### The change in volume per atom and density of states near the Fermi level of cobalt-doped crystals

In the following table you will find 16 cobalt-doped crystals together with their change in volume per atom and density of states near the Fermi level. All of these numbers were calculated with r2SCAN+rVV10 in the unnamed plane-wave code.

| crystal | crystal structure | defect | change in volume (%) | DOS within 0.4 eV of the Fermi level (states/eV per atom) |
|---|---|---|---|---|
| Ti | hcp | Co-doped, cell of 36 atoms | -1.535 | 1.182 |
| Pd2Si | P-62m | Co-doped, cell of 27 atoms | -1.258 | 0.282 |
| Mn3Al10 | P6_3/mmc | Co-doped, cell of 26 atoms | -1.020 | 0.380 |
| ThOs2Si2 | I4/mmm | Co-doped, cell of 25 atoms | -0.989 | 0.429 |
| MnNi | CsCl type | Co-doped, cell of 32 atoms | -0.890 | 0.533 |
| VIr3 | Cu3Au type | Co-doped, cell of 32 atoms | -0.834 | 0.580 |
| Nb3Ir | Pm-3n | Co-doped, cell of 32 atoms | -0.595 | 0.719 |
| Rh | fcc | Co-doped, cell of 27 atoms | -0.529 | 1.312 |
| AlNi | CsCl type | Co-doped, cell of 32 atoms | -0.381 | 0.460 |
| Ni3PtSi4 | Pm | Co-doped, cell of 32 atoms | -0.285 | 0.265 |
| ThNi2B2C | I4/mmm | Co-doped, cell of 30 atoms | -0.193 | 0.490 |
| TaAl5Rh4 | P4/mmm | Co-doped, cell of 40 atoms | -0.185 | 0.284 |
| Ni2Ge | P6_3/mmc | Co-doped, cell of 36 atoms | -0.148 | 0.561 |
| Al3Ni2 | P-3m1 | Co-doped, cell of 45 atoms | -0.084 | 0.278 |
| Fe3Ge | Fm-3m | Co-doped, cell of 32 atoms | -0.005 | 0.722 |
| Fe | hcp | Co-doped, cell of 36 atoms | 22.033 | 0.955 |

The change in volume per atom ranges from -1.535 % for Co-doped Ti to 22.033 % for Co-doped Fe. In this table I see no clear relation between the change in volume per atom and the density of states near the Fermi level.